**Crystals of three elements: calculated formation energy, mean nearest-neighbour distance and band gap**

The table below summarises the formation energy, mean nearest-neighbour distance and band gap of 11 crystals of three elements. All values were obtained from WC calculations performed in SIESTA 5.4.2.

| crystal | structure | formation energy (eV/atom) | mean nearest-neighbour distance (Å) | band gap (eV) |
|---|---|---|---|---|
| BaCu2Se2 | I4/mmm | −0.92 | 2.6836 | 0.38 |
| YScO3 | R-3c | −3.68 | 2.0930 | 3.72 |
| FeRuTe4 | P2/m | −0.17 | 2.5617 | 0.00 |
| In3Sb2As | P3m1 | −0.11 | 2.7434 | 0.00 |
| In2SbP | P3m1 | −0.07 | 2.6338 | 0.00 |
| Ga4As3F3 | Cm | −1.21 | 2.1427 | 0.67 |
| K2BrCl | R-3m | −2.08 | 3.1860 | 4.71 |
| Zr2V3Ni | R-3m | −0.14 | 2.6634 | 0.00 |
| Mg3As2P4 | P-43m | −0.07 | 2.5279 | 0.00 |
| Hg3PbTe4 | P-43m | −0.11 | 2.8489 | 0.31 |
| In3SbP2 | I-4m2 | −0.11 | 2.6239 | 0.00 |

The mean nearest-neighbour distance is largest for K2BrCl, at 3.1860 Å, and smallest for YScO3, at 2.0930 Å. For the crystals listed, knowledge of the mean nearest-neighbour distance gives little indication of the formation energy.